Calculated mean nearest-neighbour distance, formation energy and band gap of crystals of space group P-4m2

The mean nearest-neighbour distance, formation energy and band gap of 10 crystals of space group P-4m2 have been calculated with PBE+D3(BJ), using GPAW. The results are collected in the following table. The mean atomic mass in the table is not a result of the calculations but follows from the formula.

```
crystal    mean atomic mass (u)  mean nearest-neighbour distance (Å)  formation energy (eV/atom)  band gap (eV)
Ga2SbP                    73.05                               2.4742                      −0.189          0.174
CuHgI4                   128.62                               2.7008                      −0.455          0.000
CdHgI2Br2                121.10                               2.7416                      −0.759          1.269
Cu2NF                     40.02                               1.9504                      −0.056          0.000
VGaSe2S2                  57.12                               2.3063                      −0.480          0.000
CuAuBr2                  105.08                               2.7105                      −0.109          0.290
MgHgI4                   122.08                               2.7922                      −0.947          1.805
MgHgBr4                   90.75                               2.5923                      −1.147          2.059
ZnCuCl4                   45.12                               2.2672                      −0.854          0.000
CuHgCl4                   67.66                               2.3956                      −0.581          0.000
```

The mean nearest-neighbour distance ranges from 1.9504 Å for Cu2NF to 2.7922 Å for MgHgI4. A tendency is seen for the mean atomic mass to rise with the mean nearest-neighbour distance: a larger mean nearest-neighbour distance mostly goes with a higher mean atomic mass. One exception is given by CdHgI2Br2, whose mean nearest-neighbour distance (2.7416 Å) is larger than that of CuHgI4 (2.7008 Å) while its mean atomic mass (121.10 u) is lower than that of CuHgI4 (128.62 u).